The following table contains the density, volume per atom and formation energy of 8 crystals of space group C2/m. These values were obtained by calculation with MACE-MPA-0, run in MACE 0.3.16. The mean atomic mass did not come from the calculations. It was obtained directly from the formula of each crystal.

| crystal | density (g/cm³) | mean atomic mass (u) | volume per atom (Å³) | formation energy (eV/atom) |
|---|---|---|---|---|
| Mg2GeSnO6 | 5.37 | 33.6 | 10.40 | -2.11 |
| Ca4RhIrO8 | 5.38 | 41.7 | 12.87 | -2.16 |
| Cu2Pt | 13.35 | 107.4 | 13.36 | -0.12 |
| MoAs2 | 7.94 | 81.9 | 17.14 | -0.27 |
| InAg3Bi2O6 | 7.48 | 79.4 | 17.62 | -0.99 |
| Sr2CN2Cl2 | 3.14 | 40.9 | 21.62 | -1.70 |
| GaAuTe2 | 8.63 | 130.5 | 25.11 | -0.15 |
| ZnPb4Te5 | 7.68 | 153.2 | 33.12 | -0.36 |

A larger volume per atom was usually found in the crystals whose mean atomic mass was higher. One exception was Cu2Pt, whose mean atomic mass of 107.4 u was higher than the 40.9 u of Sr2CN2Cl2, while its volume per atom, 13.36 Å³, was smaller than that of Sr2CN2Cl2, 21.62 Å³. Calculations of this type could not tell whether each of the crystals was possible to make, and a number of them existed only on paper.